For 10 crystals of space group P-43m, the volume per atom, elastic constant C11 and bulk modulus were computed with MACE-MPA-0 using MACE, and the results are given in the table. Values of the mean atomic mass come from the chemical formula alone and are not outputs of the calculations.

```
crystal	volume per atom (Å³)	C11 (GPa)	bulk modulus (GPa)	mean atomic mass (u)
TaAu3S4	25.38	54.4	25.6	112.5
Hf4CoIr3Sb4	20.51	265.5	162.0	153.0
GaB3Sb4	20.81	126.2	88.4	73.6
Na3LiI4	42.76	15.3	12.9	72.9
Si3P4	18.92	109.2	73.2	29.7
Y2Mg3As4	29.49	78.1	51.5	61.2
Ga3In5Pd4	21.11	89.6	70.9	100.7
In4PN3	18.01	138.0	107.8	66.5
Ga3BAs4	21.11	106.2	72.1	65.0
Rb4HfSe4	37.52	29.1	15.2	92.9
```

At 265.5 GPa, Hf4CoIr3Sb4 has the highest elastic constant C11 in the table, and Na3LiI4, at 15.3 GPa, has the lowest. Here the elastic constant C11 and the bulk modulus place the crystals in an identical order.